For this exercise we calculated the lattice parameter c, shear modulus, bulk modulus and mean nearest-neighbour distance of 10 crystals of space group Pc that contain antimony with PET-OMat-S, using UPET, and collected the results in the table.

| crystal | c (Å) | shear modulus (GPa) | bulk modulus (GPa) | mean nearest-neighbour distance (Å) |
|---|---|---|---|---|
| TaNbSbAs | 6.558 | 71 | 146 | 2.6854 |
| Nb4SbAsN2 | 6.621 | 61 | 162 | 2.2770 |
| Nb4Bi2SbAs | 6.744 | 51 | 122 | 2.7284 |
| AlBSbAs | 6.671 | 44 | 68 | 2.2717 |
| Ga4SbAs2P | 7.097 | 38 | 57 | 2.4616 |
| ZnSiSbAs | 7.115 | 33 | 56 | 2.4724 |
| Al3Ga3Sb4As2 | 7.436 | 30 | 50 | 2.5860 |
| AlGa2InSb4 | 7.733 | 24 | 42 | 2.7138 |
| In4SbAs3 | 7.718 | 23 | 44 | 2.7000 |
| GaIn2SbAsP | 7.462 | 22 | 47 | 2.5739 |

In most cases, the crystal with the higher bulk modulus has the smaller lattice parameter c. Nb4SbAsN2 and TaNbSbAs go against this. The bulk modulus is higher for Nb4SbAsN2 (162 GPa) than for TaNbSbAs (146 GPa), whereas the lattice parameter c of Nb4SbAsN2, 6.621 Å, is larger than that of TaNbSbAs, 6.558 Å. The lattice parameter c is largest for AlGa2InSb4, at 7.733 Å, and smallest for TaNbSbAs, at 6.558 Å.